For 6 crystals that contain lead, the mean nearest-neighbour distance and band gap were calculated with VASP at the LAK level. The results are given in the table.

| crystal | structure | mean nearest-neighbour distance (Å) | band gap (eV) |
|---|---|---|---|
| PbIF | P4/nmm | 2.856 | 2.3 |
| Ca3PbO | Pm-3m | 2.648 | 0.0 |
| Al2PbC2 | P-3m1 | 2.230 | 0.0 |
| SrSn2PbO6 | P4/mmm | 2.216 | 2.5 |
| ZrSn2Pb3O9 | Pmm2 | 2.154 | 2.7 |
| HfSnPb2O6 | P4mm | 2.148 | 3.1 |

The 3 crystals that contain tin have a mean band gap of 2.8 eV, while the mean for the others is 0.8 eV. Where the band gap is larger, the mean nearest-neighbour distance is mostly smaller. A departure from this tendency is seen for PbIF and Al2PbC2. Although the band gap of PbIF (2.3 eV) is larger than that of Al2PbC2 (0.0 eV), its mean nearest-neighbour distance is larger, at 2.856 Å against 2.230 Å.